I ran LDA calculations in SIESTA for 6 crystals of three elements. The table gives their mean nearest-neighbour distance and Drude plasma energy. The mean atomic mass was not calculated. It is read off from the formula of each crystal.

```
crystal          mean nearest-neighbour distance (Å)  Drude plasma energy (eV)  mean atomic mass (u)
CoPtO2 (R-3m)                                  1.898                     4.668                 71.50
Hf2InC (R3m)                                   2.442                     3.971                120.95
AlCuAg (P3m1)                                  2.572                     7.801                 66.13
CuAgRu (P3m1)                                  2.596                     6.435                 90.83
In2CuAu (P-3m1)                                2.631                     8.385                122.54
CuAuSn2 (P-3m1)                                2.643                     8.034                124.48
```

Crystals with a higher Drude plasma energy mostly have a larger mean nearest-neighbour distance as well. It is a tendency, not a strict rule. Against this, CoPtO2 has a higher Drude plasma energy than Hf2InC (4.668 eV against 3.971 eV). Its mean nearest-neighbour distance, 1.898 Å, is smaller than that of Hf2InC, 2.442 Å. In2CuAu has the highest Drude plasma energy in the table, at 8.385 eV. Hf2InC has the lowest, at 3.971 eV.